# Crystals of space group C2/m that contain tellurium: mean nearest-neighbour distance and density

Listed below are the mean nearest-neighbour distance and density of 14 crystals of space group C2/m that contain tellurium. The numbers come from calculations with PET-OMAD-S as the method and UPET as the code. No calculation enters the mean atomic mass, which follows from the composition given by each formula.

| crystal | mean nearest-neighbour distance (Å) | density (g/cm³) | mean atomic mass (u) |
|---|---|---|---|
| Al8TeSe3O8 | 1.99 | 3.818 | 35.42 |
| Rb2TeO3 | 2.23 | 4.101 | 57.76 |
| NaInTeSe | 2.85 | 5.194 | 86.10 |
| GeSn2Te2Se2 | 2.81 | 6.262 | 103.31 |
| Sn3Sb2Te6 | 3.04 | 6.520 | 124.11 |
| Sn4Te3Se | 3.05 | 6.534 | 117.08 |
| MgHgTe10 | 2.85 | 6.665 | 125.07 |
| Zn5Te3Se2 | 2.65 | 6.839 | 86.76 |
| BiTeS | 2.76 | 6.871 | 122.88 |
| Cd5Te3Se2 | 2.84 | 7.266 | 110.28 |
| AgInTe2 | 2.95 | 7.597 | 119.47 |
| HgSn2Pb3Te6 | 3.12 | 8.020 | 152.10 |
| Pb4Te3Se | 3.13 | 8.333 | 161.32 |
| Pb8TeSe7 | 3.05 | 8.354 | 146.12 |

In most pairs of crystals, the one with the higher mean atomic mass also has the higher density. Compare Sn3Sb2Te6 with Cd5Te3Se2: although Sn3Sb2Te6 has the higher mean atomic mass, 124.11 u as opposed to 110.28 u, its density (6.520 g/cm³) is lower than that of Cd5Te3Se2 (7.266 g/cm³). The lower density of Sn3Sb2Te6 comes from the space its atoms occupy. Its volume per atom is 31.611 Å³, while that of Cd5Te3Se2 is 25.204 Å³, and this more than makes up for the heavier atoms of Sn3Sb2Te6. The density spans from 3.818 g/cm³ for Al8TeSe3O8 to 8.354 g/cm³ for Pb8TeSe7. For the 3 crystals that contain lead, the density averages 8.236 g/cm³. The others average 6.152 g/cm³.